# The lattice parameter a and density of crystals of space group I4/mmm that contain platinum

The table below lists the lattice parameter a and density of 8 crystals of space group I4/mmm that contain platinum, all calculated with PBE in SIESTA 5.4.2.

```json
[
  {"crystal": "Sr2PtS2O2", "a (Å)": 4.21, "density (g/cm³)": 5.96},
  {"crystal": "Fe4CoPt3", "a (Å)": 3.83, "density (g/cm³)": 13.38},
  {"crystal": "PtRhRu2", "a (Å)": 3.83, "density (g/cm³)": 14.53},
  {"crystal": "La2PtO4", "a (Å)": 4.10, "density (g/cm³)": 8.29},
  {"crystal": "Co2PtSi6", "a (Å)": 3.84, "density (g/cm³)": 6.31},
  {"crystal": "Pt", "a (Å)": 3.38, "density (g/cm³)": 20.55},
  {"crystal": "Cu2PtRh", "a (Å)": 3.86, "density (g/cm³)": 13.01},
  {"crystal": "Li2PtH4", "a (Å)": 4.80, "density (g/cm³)": 5.25}
]
```

Li2PtH4 has the largest lattice parameter a in the table, 4.80 Å, and Pt the smallest lattice parameter a, 3.38 Å. A larger lattice parameter a tends to go with a lower density in this table. One pair that breaks the pattern is La2PtO4 and Co2PtSi6. Although La2PtO4 has a larger lattice parameter a (4.10 Å, compared with 3.84 Å for Co2PtSi6), its density is higher (8.29 g/cm³, compared with 6.31 g/cm³).